## Table of distance to the site's neighbours, change in volume per atom and maximum gap near the Fermi level for cadmium-doped crystals

The values below were calculated, not measured. They cover distance to the site's neighbours, change in volume per atom and maximum gap near the Fermi level for 7 cadmium-doped crystals and were obtained with PBE in GPAW.

```
crystal    crystal structure                                                              defect  mean distance to neighbours (Å)  change in volume (%)  max. gap near the Fermi level (eV)
AlAuO2              P6_3/mmc                                          Cd-doped, cell of 32 atoms                            2.182                   3.6                               0.703
ZnS              zinc blende                                          Cd-doped, cell of 32 atoms                            2.521                   1.6                               1.919
Ga2CS                   P3m1  Cd-doped, +2% biaxial strain in the (0001) plane, cell of 36 atoms                            2.289                   0.8                               0.651
In2S3                   R-3c                                          Cd-doped, cell of 30 atoms                            2.700                   0.2                               0.307
MgZnGe2O6                 R3                                          Cd-doped, cell of 40 atoms                            2.270                   2.3                               2.401
Zn2TeSe                  R3m                                          Cd-doped, cell of 28 atoms                            2.739                   1.6                               0.421
NaYS2                   R-3m                                          Cd-doped, cell of 28 atoms                            2.886                  −0.3                               2.089
```

On the whole, a larger change in volume per atom went with a smaller distance to the site's neighbours in this table. The comparison of Cd-doped Zn2TeSe with Cd-doped Ga2CS ran the other way. With 1.6 % against 0.8 %, Cd-doped Zn2TeSe had the larger change in volume per atom, yet its distance to the site's neighbours of 2.739 Å was larger than the 2.289 Å of Cd-doped Ga2CS. The distance to the site's neighbours ranged from 2.182 Å for Cd-doped AlAuO2 to 2.886 Å for Cd-doped NaYS2.